Crystals of two elements compared by formation energy and minimum direct gap

The table below lists the formation energy and minimum direct gap of 10 crystals of two elements, all calculated with LDA in VASP 6.6.1.

| crystal | formation energy (eV/atom) | minimum direct gap (eV) |
|---|---|---|
| Si5Sn (Imm2) | 0.0640 | 0.48 |
| Ga3Ru (P4_2/mnm) | -0.3644 | 0.69 |
| Be5Pt (F-43m) | -0.4883 | 0.80 |
| Si11Ge (R3) | 0.0121 | 0.87 |
| SnS2 (Fd-3m) | -0.5079 | 1.05 |
| Na2Se (antifluorite) | -1.0744 | 2.05 |
| TiO2 (I4_1/amd) | -3.4618 | 2.40 |
| ThO2 (Pnma) | -4.2064 | 3.29 |
| ZrO2 (Pca2_1) | -3.8827 | 3.96 |
| CsCl (CsCl type) | -2.1691 | 4.97 |

Going up in formation energy, the minimum direct gap mostly goes down: a higher formation energy tends to come with a smaller minimum direct gap. A case that breaks the pattern is CsCl. Its formation energy is higher than that of ThO2 (-2.1691 eV/atom vs. -4.2064 eV/atom), and still its minimum direct gap is larger, 4.97 eV against 3.29 eV for ThO2. The formation energy ranges from -4.2064 eV/atom for ThO2 up to 0.0640 eV/atom for Si5Sn.